We calculated band gaps for 7 crystals of space group R3m that contain sulfur. The runs used PW91 in FLEUR MaX-R8.1. Results are in the table. Geometry relaxation was done with a different method, PBEsol, before these calculations. The calculations do not give the mean atomic mass. The formula fixes it. Some of these crystals exist only on paper. Calculations like these do not show which ones can be made.

| crystal | mean atomic mass (u) | band gap (eV) |
|---|---|---|
| CdHgSeS | 106.0 | 0.000 |
| CdHgTeS | 118.2 | 0.000 |
| ZnPbSeS | 95.9 | 0.842 |
| ZnCdSeS | 72.2 | 1.163 |
| NbCu3Se3S | 69.1 | 1.381 |
| TaCu3Se3S | 80.1 | 1.611 |
| MgZnSeS | 50.2 | 1.964 |

For crystals that contain cadmium (3 of them), the average band gap is 0.388 eV. For the others it is 1.450 eV. Sorting by band gap roughly reverses the order by mean atomic mass. A larger band gap mostly means a lower mean atomic mass. TaCu3Se3S and ZnCdSeS do not fit. With 1.611 eV against 1.163 eV, TaCu3Se3S has the larger band gap. Its mean atomic mass, 80.1 u, is nonetheless higher than that of ZnCdSeS, 72.2 u.